# Computed band gaps of selected crystals of space group R3m that contain selenium

Calculations with PBEsol in SIESTA 5.4.2 provided the band gaps of the 9 crystals of space group R3m that contain selenium in the table. All crystal structures were relaxed beforehand with r2SCAN. Unlike the other columns, the mean atomic mass was derived from the formula.

\begin{tabular}{lrr}
\hline
crystal & mean atomic mass (u) & band gap (eV) \\
\hline
Tl3AsSe3 & 132 & 0.74 \\
Zn4PbTe4Se & 106 & 0.41 \\
MgZn4SeS4 & 49 & 1.80 \\
Zn7Se3S4 & 59 & 1.60 \\
HfSn3Se4S4 & 82 & 0.18 \\
Hg4PbTe4Se & 160 & 0.00 \\
ZnCd4Se2S3 & 77 & 0.63 \\
Cd5SeS4 & 77 & 0.80 \\
Mg4PbTe4Se & 89 & 1.43 \\
\hline
\end{tabular}

Among the listed crystals, the band gap is largest for MgZn4SeS4 (1.80 eV) and smallest for Hg4PbTe4Se (0.00 eV). Crystals with a larger band gap tend to have a lower mean atomic mass, although not without exception. Tl3AsSe3 and HfSn3Se4S4 do not follow this trend. Tl3AsSe3 has the larger band gap (0.74 eV against 0.18 eV), but its mean atomic mass is higher (132 u against 82 u).

Calculations of this kind do not establish whether all of these crystals can be synthesized. Some of them exist only as computed structures.